The table below lists the formation energy, band gap and mean nearest-neighbour distance of 12 crystals of space group I222, all calculated with PBEsol in VASP 6.6.1.

| crystal | formation energy (eV/atom) | band gap (eV) | mean nearest-neighbour distance (Å) |
|---|---|---|---|
| ZrHf4SnO12 | -2.946 | 3.900 | 1.9335 |
| KNaAlGaTe4 | -0.651 | 0.782 | 2.8447 |
| Na4ZnCdS4 | -0.930 | 2.004 | 2.5313 |
| LiInAg6S4 | -0.199 | 1.096 | 2.4100 |
| BaAg2GeSe4 | -0.700 | 0.000 | 2.5422 |
| Li2VSe2 | -0.800 | 0.000 | 2.5032 |
| AlGaIn2Te4 | -0.150 | 0.000 | 2.8632 |
| GaInTe2 | -0.219 | 0.000 | 2.8637 |
| HfTa4NbSi12 | -0.602 | 0.000 | 2.5730 |
| Cs4VGaAs4 | -0.459 | 0.000 | 2.8198 |
| MgZnSi2O6 | -2.586 | 3.930 | 1.6901 |
| GaInSe2 | -0.403 | 0.000 | 2.6592 |

The mean nearest-neighbour distance ranged from 1.6901 Å for MgZnSi2O6 up to 2.8637 Å for GaInTe2. A larger mean nearest-neighbour distance tended to go with a smaller band gap in this table. One case ran the other way: KNaAlGaTe4, with the larger mean nearest-neighbour distance (2.8447 Å against 2.5422 Å for BaAg2GeSe4), had a band gap of 0.782 eV, larger than the 0.000 eV of BaAg2GeSe4. Although the mean nearest-neighbour distance was almost equal for Na4ZnCdS4 and BaAg2GeSe4 (2.5313 Å, 2.5422 Å), the band gap was 2.004 eV for Na4ZnCdS4 and 0.000 eV for BaAg2GeSe4. Measured band gaps are usually larger than those from PBEsol.